## Calculated maximum atomic spin moment, distance to the site's neighbours and change in volume per atom of point defects in crystals that contain titanium

Calculations with PBEsol in VASP were carried out for 7 point defects in crystals that contain titanium. The resulting maximum atomic spin moment, distance to the site's neighbours and change in volume per atom are summarized in the table.

\begin{tabular}{lrrrrr}
\hline
crystal & crystal structure & defect & max. spin moment of an atom (μB) & mean distance to neighbours (Å) & change in volume (\%) \\
\hline
Hf2TiVO8 & Cm & 4.17\% N & 0.896 & 1.93 & 0.166 \\
Mg4TiSiO8 & P3m1 & 12.5\% F & 0.810 & 2.01 & 1.796 \\
NaTiBrN & R3m & 25\% S & 0.449 & 3.04 & -3.458 \\
BaSrTi2O6 & Cm & 8.33\% P & 0.315 & 2.36 & 10.645 \\
TiAu2 & I4/mmm & 20\% Ta & 0.246 & 2.81 & 0.718 \\
TiSiC2 & P3m1 & N-doped, cell of 48 atoms & 0.123 & 1.96 & -0.432 \\
MgTiO3 & R-3 & 12.5\% Nb & 0.121 & 2.00 & 1.096 \\
\hline
\end{tabular}

The change in volume per atom is largest for BaSrTi2O6 with 8.33% P (10.645 %) and smallest for NaTiBrN with 25% S (-3.458 %). The change in volume per atom and the maximum atomic spin moment do not appear to be related in any systematic way here. For the remaining crystals the mean change in volume per atom is -1.057 %, whereas for the 4 crystals that contain oxygen it is 3.426 %.